**Distance to the site's neighbours and change in volume per atom of point defects in crystals that contain tellurium**

Below are 9 point defects in crystals that contain tellurium. For each one, the table shows the distance to the site's neighbours and change in volume per atom that come out of our SevenNet-0 calculations in SevenNet.

```
crystal     crystal structure                                           defect  mean distance to neighbours (Å)  change in volume (%)
ZnTe                      R3m  6.25% Cl, +2% biaxial strain in the (111) plane                           2.9497                 -0.03
Mg2ZnCdTe4                 Cm                       Sb-doped, cell of 32 atoms                           2.7293                  0.11
Cd3Hg4Te7                 R3m                                          4.76% P                           2.5406                 -1.48
Cd3TeSe2               Cmc2_1                       Sb-doped, cell of 36 atoms                           2.7640                  1.26
MgZn4Te5                  R3m                       Br-doped, cell of 30 atoms                           2.8681                  0.17
Mg5Te3Se2                R-3m                       Hg-doped, cell of 30 atoms                           3.0013                  1.02
Zn3Te2Se                 P3m1                                         5.56% Ga                           2.6793                  0.33
Rb2Te            antifluorite                       Se-doped, cell of 24 atoms                           3.5944                 -2.15
InCuTeS                   R3m                       Cd-doped, cell of 28 atoms                           2.7900                  2.84
```

If we scan the distance to the site's neighbours column, Se-doped Rb2Te comes out on top and Cd3Hg4Te7 with 4.76% P ends up at the bottom. In this table, distance to the site's neighbours and change in volume per atom don't track each other in any clear way. Group the 3 crystals that contain cadmium together, and their mean distance to the site's neighbours comes to 2.6780 Å. The rest come to 2.9805 Å.